The bulk modulus, volume per atom, shear modulus and longitudinal speed of sound shown here for 9 crystals that contain scandium were not measured but calculated, with PET-MAD-S 1.6+D3(BJ) as implemented in UPET 0.3.1.

```
crystal,structure,bulk modulus (GPa),volume per atom (Å³),shear modulus (GPa),longitudinal speed of sound (km/s)
YSc4Al4GaN10,C2,215.9,10.132,155,9.37
YSc4N5,I4/mmm,184.7,11.867,158,9.14
YSc2GaN4,P2/m,188.7,11.693,122,8.07
Y2Sc3In2N7,Imm2,183.1,12.540,118,7.50
ScInN2,I4_1/amd,200.4,11.808,124,7.44
Y2ScInN4,R3m,169.8,13.143,108,7.12
Y2Sc2GaInN6,C2,162.7,12.341,58,6.33
MgScS2I,I-4m2,53.6,26.376,17,4.84
Li2ScBiS4,C2/m,50.8,19.222,33,4.72
```

Crystals with a higher longitudinal speed of sound generally also had a higher shear modulus. An exception to this tendency was YSc4Al4GaN10: its longitudinal speed of sound was higher than that of YSc4N5 (9.37 km/s against 9.14 km/s), yet its shear modulus was lower (155 GPa against 158 GPa). The longitudinal speed of sound was highest for YSc4Al4GaN10, at 9.37 km/s, and lowest for Li2ScBiS4, at 4.72 km/s. For the rest of the table the mean longitudinal speed of sound was 5.67 km/s, whereas for the 6 crystals that contain yttrium it was 7.92 km/s.